For 16 crystals that contain silicon, the formation energy, net spin moment per atom and volume per atom given below were obtained from PBE+U calculations performed in VASP 6.6.1. The column for mean atomic mass is derived from the formula and does not depend on the calculations.

```
crystal                 formation energy (eV/atom)  net moment per atom (μB)  volume per atom (Å³)  mean atomic mass (u)
Fe3SiO5 (Pmn2_1)                            -2.093                      0.00                 11.46                    31
KFeSi2O6 (C2/c)                             -2.703                      0.00                 11.88                    25
SrCo2Si2O7 (Pmn2_1)                         -2.649                      0.00                 13.71                    31
Na2Mn5Si4O14 (P1)                           -2.646                      0.20                 12.83                    26
Sr2MnSi2O8 (P4bm)                           -2.973                      0.23                 13.83                    32
EuMn6SiGe5 (Cmcm)                           -0.221                      0.36                 14.61                    67
MnSiO4 (P2_13)                              -2.205                      0.50                 17.76                    25
Co4SiO7 (P6_3)                              -1.734                      0.75                 10.33                    31
Eu2NiSi12 (P4/nbm)                          -0.016                      0.94                 17.50                    47
RbGdSiSe4 (P2_12_12_1)                      -1.506                      1.00                 30.76                    84
GdW4Si2 (Pnnm)                              -0.085                      1.03                 18.16                   136
Gd2Fe2CoSi9 (Cmcm)                          -0.349                      1.04                 14.53                    53
Gd2Si3N4O3 (P-42_1m)                        -2.356                      1.17                 12.33                    42
Mn3CrSiO7 (P6_3)                            -2.352                      1.42                 11.64                    30
Gd2Mo3Si4 (P2_1/c)                          -0.612                      1.55                 17.16                    79
Gd3SiGe (Cmmm)                              -0.700                      4.65                 24.98                   114
```

- In most cases, the formation energy is higher where the mean atomic mass is higher.
- Sr2MnSi2O8 and MnSiO4 depart from this tendency. Sr2MnSi2O8 has the higher mean atomic mass (32 u against 25 u), yet its formation energy (-2.973 eV/atom) is lower than that of MnSiO4 (-2.205 eV/atom).
- The 9 crystals that contain oxygen have a mean formation energy of -2.412 eV/atom, the others one of -0.498 eV/atom.
- Among the entries, the highest formation energy belongs to Eu2NiSi12, at -0.016 eV/atom, and the lowest to Sr2MnSi2O8, at -2.973 eV/atom.

It should be kept in mind that such calculations do not show whether every crystal listed can be made. Some have so far been described only on paper.